### Crystals that contain aluminium: density and formation energy

Calculated values of density and formation energy are reported here for 7 crystals that contain aluminium. All calculations used PBE as implemented in CP2K.

```
crystal,density (g/cm³),formation energy (eV/atom)
K2ZrAlBO6 (R3m),3.1,-2.559
Al3Sb2P (I4/mmm),4.5,-0.019
LaAlSi (I4_1md),4.7,-0.680
Al2Ga2AsN3 (R3m),4.7,-0.534
NbAl2 (I4/mmm),4.9,-0.132
TiTaAl2 (P4/mmm),7.2,-0.321
TiAl2Pd3 (P-3m1),7.7,-0.796
```

Within this set, density does not follow formation energy in any clear way. TiAl2Pd3 has the highest density, at 7.7 g/cm³. K2ZrAlBO6 has the lowest, at 3.1 g/cm³.